Calculated densities of states near the Fermi level of crystals that contain platinum

Calculations with PW91 in GPAW 26.7.0 gave the densities of states near the Fermi level of 13 crystals that contain platinum. The table shows the results. These calculations start from structures relaxed beforehand with PBE. The mean atomic mass is set by the formula of each crystal. The calculations do not affect it.

\begin{tabular}{lrrr}
\hline
crystal & structure & DOS within 0.2 eV of the Fermi level (states/eV per atom) & mean atomic mass (u) \\
\hline
CoPdPt & P3m1 & 1.116 & 120.14 \\
NiPtRu2 & P3m1 & 1.332 & 113.98 \\
PdPtCl8 & Imm2 & 0.540 & 58.51 \\
PtSi & Pnma & 0.233 & 111.58 \\
NiPtSi2 & Pmc2\_1 & 0.246 & 77.49 \\
PdPtBr8 & Imm2 & 0.858 & 94.07 \\
YPt2Sb2 & I4/mmm & 0.356 & 144.52 \\
YPt2Si2 & I4/mmm & 0.566 & 107.05 \\
MnCoPd3Pt3 & P-4m2 & 1.192 & 127.30 \\
PdPtSiGe & Pmn2\_1 & 0.245 & 100.55 \\
Pt7SiGe & P3m1 & 0.490 & 162.92 \\
PtGe & P2\_13 & 0.297 & 133.86 \\
Li2Mg4NiPt & R-3m & 0.419 & 45.61 \\
\hline
\end{tabular}

We find no clear link between the density of states near the Fermi level and the mean atomic mass here. A mean density of states near the Fermi level of 0.356 states/eV per atom holds for the 5 crystals that contain silicon. The other crystals have a mean density of states near the Fermi level of 0.764 states/eV per atom.